**Calculated band gap, Poisson's ratio and Debye temperature across crystals of space group R3**

The table lists the band gap, Poisson's ratio and Debye temperature of 13 crystals of space group R3, which we calculate with PBEsol in the unnamed code.

| crystal | band gap (eV) | Poisson's ratio | elastic Debye temperature (K) |
|---|---|---|---|
| LaScAlGaO6 | 4.58 | 0.28 | 592.11 |
| Li7TaO6 | 4.47 | 0.25 | 597.25 |
| LaSc2GaO6 | 4.36 | 0.31 | 520.53 |
| Ti2ZnCdO6 | 3.11 | 0.36 | 464.34 |
| ScIn3O6 | 2.14 | 0.33 | 461.65 |
| Li4TaNb2BiO12 | 1.99 | 0.23 | 531.49 |
| AlIn3S6 | 0.93 | 0.34 | 315.79 |
| Cd6Se5S | 0.61 | 0.37 | 184.74 |
| Mg2SiGeSe6 | 0.27 | 0.32 | 282.50 |
| Mg2HfGeSe6 | 0.00 | 0.35 | 226.46 |
| Ni3SeO6 | 0.00 | 0.32 | 574.22 |
| Al3Co4Si | 0.00 | 0.29 | 575.07 |
| Mg2TiGeSe6 | 0.00 | 0.36 | 238.27 |

- The Poisson's ratio ranges from 0.23 for Li4TaNb2BiO12 to 0.37 for Cd6Se5S.
- Where the Poisson's ratio is higher, the Debye temperature is usually lower.
- An exception is Ti2ZnCdO6, whose Poisson's ratio of 0.36 is higher than that of Mg2SiGeSe6 (0.32), while its Debye temperature, 464.34 K, is higher than that of Mg2SiGeSe6, 282.50 K.
- Averaged over the 5 crystals that contain selenium, the Poisson's ratio comes to 0.34, against 0.30 for the rest.